# Table of volume per atom and density for crystals that contain oxygen

Below are 10 crystals that contain oxygen. For each one, GPAW 26.7.0 calculations at the PBE+D3(BJ) level give the volume per atom and density shown.

| crystal | volume per atom (Å³) | density (g/cm³) |
|---|---|---|
| LiO (CsCl type) | 7.51 | 2.5 |
| NiO (rock salt) | 9.34 | 6.6 |
| CuO (NiAs type) | 9.48 | 7.0 |
| Al2O3 (P-6m2) | 10.45 | 3.2 |
| CuO (P4/nmm) | 11.80 | 5.6 |
| SnO2 (P4_2/mnm) | 12.28 | 6.8 |
| BaTiO3 (P4mm) | 13.05 | 5.9 |
| SiO2 (P6_222) | 14.04 | 2.4 |
| SiO2 (R32) | 16.26 | 2.0 |
| PbO (P4/nmm) | 20.17 | 9.2 |

In this table the volume per atom does not follow the density in any clear way. Density equals the mean atomic mass divided by the volume per atom. With the mass in u and the volume in Å³, multiply by 1.6605 to get g/cm³.